Here we look at 11 crystals of three elements. For each one, the mean nearest-neighbour distance, Young's modulus and longitudinal speed of sound were calculated with PET-OMAD-S, using UPET 0.3.1.

| crystal | mean nearest-neighbour distance (Å) | Young's modulus (GPa) | longitudinal speed of sound (km/s) |
|---|---|---|---|
| Hf3NbC4 (Pm-3m) | 2.2821 | 404.7 | 6.29 |
| Nb8CN7 (C2/m) | 2.1868 | 426.9 | 7.86 |
| BaWO3 (cubic perovskite) | 2.1812 | 212.7 | 5.75 |
| VPt2Si3 (Pmc2_1) | 2.4312 | 237.6 | 5.47 |
| Hf3NbN4 (C2/m) | 2.2109 | 380.4 | 6.02 |
| Al4As3P (P-43m) | 2.4145 | 95.1 | 5.96 |
| In2Si2O7 (C2/m) | 1.7235 | 162.6 | 6.93 |
| GaInS3 (C2/m) | 2.3362 | 64.1 | 4.63 |
| Ti4C3N (Pm-3m) | 2.1338 | 414.1 | 9.70 |
| AgTe2Se (I4/mmm) | 2.8775 | 57.9 | 3.52 |
| AlGa2P3 (P3m1) | 2.3571 | 111.6 | 6.25 |

The mean nearest-neighbour distance ranges from 1.7235 Å for In2Si2O7 up to 2.8775 Å for AgTe2Se. The longitudinal speed of sound and the mean nearest-neighbour distance tend to move in opposite directions in this table, although not without exception. Compare Hf3NbC4 with BaWO3. Although Hf3NbC4 has the higher longitudinal speed of sound of the two (6.29 km/s and 5.75 km/s), its mean nearest-neighbour distance of 2.2821 Å is larger than the 2.1812 Å of BaWO3.